Here we have 12 crystals of space group C222, and for each one the table lists the mean nearest-neighbour distance, shear modulus and bulk modulus, all calculated with PET-OMat-S in UPET.

| crystal | mean nearest-neighbour distance (Å) | shear modulus (GPa) | bulk modulus (GPa) |
|---|---|---|---|
| Zr3HfO8 | 2.08 | 45.4 | 175.4 |
| Zr2CoNi2RuSi4 | 2.40 | 79.7 | 171.5 |
| HfNb2Si6 | 2.60 | 115.7 | 160.4 |
| ZrTiNb2Si8 | 2.57 | 114.7 | 151.0 |
| Zr3TiSi4Ge4 | 2.67 | 80.8 | 116.1 |
| Al8Cu3Pt | 2.56 | 20.8 | 102.1 |
| Al2SbAs | 2.54 | 33.8 | 57.4 |
| In2SbP | 2.84 | 22.3 | 54.6 |
| PdPtSn8 | 2.83 | 20.9 | 50.0 |
| CuPdSn8 | 2.81 | 15.4 | 46.6 |
| ZnPtSn8 | 2.84 | 14.9 | 46.1 |
| AgPdSn8 | 2.84 | 11.8 | 45.0 |

Most of the time, the crystal with the higher bulk modulus is the one with the smaller mean nearest-neighbour distance. Not every pair fits. With 160.4 GPa, HfNb2Si6 has a higher bulk modulus than Al2SbAs (57.4 GPa), and still its mean nearest-neighbour distance of 2.60 Å is larger than that of Al2SbAs, 2.54 Å.

Here the calculations say nothing about whether each crystal can be made. Some of them exist only on paper.